Calculated transverse speed of sound, shear modulus and elastic constant C12 of crystals that contain zinc

This table gives the transverse speed of sound, shear modulus and elastic constant C12 for 15 crystals that contain zinc. The values come from calculations with MACE-MPA-0, done in MACE. These calculations do not show whether all of these crystals can be made. Some exist only on paper.

| crystal | structure | transverse speed of sound (km/s) | shear modulus (GPa) | C12 (GPa) |
|---|---|---|---|---|
| ZnGeCl6 | R-3 | 1.810 | 10 | 8 |
| NaZnP | P4/nmm | 2.615 | 23 | 24 |
| MgZnS2 | P-4m2 | 2.874 | 24 | 30 |
| CaLiZn2 | F-43m | 1.373 | 7 | 30 |
| ZnCdSe2 | I-42d | 1.862 | 18 | 41 |
| ZnSiBi2 | P4/mmm | 0.866 | 7 | 48 |
| Ba3Zn3As2TeO14 | P321 | 2.406 | 30 | 50 |
| Ca4ZnO5 | I4/mmm | 4.388 | 73 | 54 |
| Ca3ZnO4 | P-43m | 2.726 | 23 | 65 |
| Zn2CuO3 | I-4m2 | 2.170 | 26 | 74 |
| Ta2Zn2O7 | Fd-3m | 3.137 | 72 | 80 |
| ZnAlAu | half-Heusler | 1.407 | 17 | 80 |
| Mg3ZnO4 | P3m1 | 3.728 | 48 | 104 |
| Sc3ZnGaCdO8 | R3m | 3.408 | 56 | 114 |
| ZnCuGe2O6 | R3 | 3.478 | 75 | 159 |

The shear modulus and the elastic constant C12 tend to rise together. Where the shear modulus is higher, the elastic constant C12 is mostly higher too. The tendency fails for Ba3Zn3As2TeO14 and ZnAlAu. Of the two, Ba3Zn3As2TeO14 has the higher shear modulus, with 30 GPa against 17 GPa. But the elastic constant C12 of Ba3Zn3As2TeO14 is lower: 50 GPa against 80 GPa. At the top of the range in elastic constant C12 stands ZnCuGe2O6, with 159 GPa. At the bottom stands ZnGeCl6, with 8 GPa.